Set out below are the surface energy and minimum direct gap of 19 films that contain zinc. Every value was calculated with the unnamed plane-wave code, using PBE.

| crystal | crystal structure | film | surface energy (J/m²) | minimum direct gap (eV) |
|---|---|---|---|---|
| Mg3ZnO4(11-20) | R-3m | 4.5 Å | 2.036 | 0.641 |
| Zn2CdO3(100) | Cmc2_1 | 10.2 Å | 0.839 | 0.947 |
| Mg2ZnCdO4(010) | Amm2 | 16.0 Å | 0.880 | 1.116 |
| Zn2Hg2TeSe2S(11-20) | R3m | 6.4 Å | 0.133 | 1.140 |
| ZnCdSe2(11-20) | R3m | 16.8 Å | 0.240 | 1.165 |
| InGaZnO4(11-20) | R3m | 5.0 Å | 1.055 | 1.171 |
| Mg2ZnSi3N6(010) | Cm | 13.8 Å | 0.877 | 1.192 |
| Mg2Zn3SnSe3S3(10-10) | P31m | 18.1 Å | 0.190 | 1.337 |
| LiZnP(110) | half-Heusler | 14.2 Å | 0.587 | 1.340 |
| Zn3GeO4(11-20) | R3m | 5.1 Å | 0.430 | 1.415 |
| ZnCd3Te2Se2(11-20) | P3m1 | 8.9 Å | 0.111 | 1.513 |
| Zn3Cd3TeSe3S2(10-10) | P31m | 12.6 Å | 0.247 | 1.520 |
| ZnSiO3(100) | C2/m | 10.0 Å | 1.381 | 1.593 |
| Zn3CdSe2S2(11-20) | P3m1 | 10.0 Å | 0.223 | 1.705 |
| ZnTe(110) | zinc blende | 6.6 Å | 0.259 | 1.782 |
| ZnBe3TeSe2S(010) | Cm | 3.8 Å | 0.591 | 2.025 |
| Mg4Zn3O7(001) | C2/m | 13.4 Å | 1.152 | 2.262 |
| Ba2ZnMoO6(110) | Fm-3m | 5.8 Å | 0.653 | 2.281 |
| MgZnCd2S2O2(110) | Amm2 | 3.5 Å | 0.454 | 2.333 |

The surface energy does not appear to follow the minimum direct gap in any consistent way here. Of the crystals in the table, Mg3ZnO4(11-20) has the highest surface energy, at 2.036 J/m², and ZnCd3Te2Se2(11-20) the lowest, at 0.111 J/m².